### Electron affinity, ionisation energy and minimum direct gap across single layers

This page lists the electron affinity, ionisation energy and minimum direct gap of 8 single layers. I calculated all values with PBEsol in PySCF. I used structures that had already been relaxed with r2SCAN.

| crystal | electron affinity (eV) | ionisation energy (eV) | minimum direct gap (eV) |
|---|---|---|---|
| Sb2AsPO8 | 2.877 | 6.57 | 3.7 |
| Pt2SnS6 | 4.548 | 6.10 | 1.9 |
| Pt2SnSe6 | 4.373 | 5.43 | 1.4 |
| Sb2AsPS8 | 4.522 | 5.42 | 1.1 |
| BiSbTe2Se | 4.609 | 5.28 | 1.0 |
| HfSnS4 | 6.436 | 6.74 | 0.9 |
| Zr2Se3S | 5.401 | 5.94 | 0.6 |
| Sb2AsPSe8 | 4.653 | 5.16 | 0.6 |

The 4 crystals that contain selenium have a mean minimum direct gap of 0.9 eV. The others average 1.9 eV. Crystals with a larger minimum direct gap mostly have a smaller electron affinity, though not in every case. One exception is HfSnS4: its minimum direct gap is larger than that of Sb2AsPSe8 (0.9 eV against 0.6 eV), yet its electron affinity is larger (6.436 eV against 4.653 eV).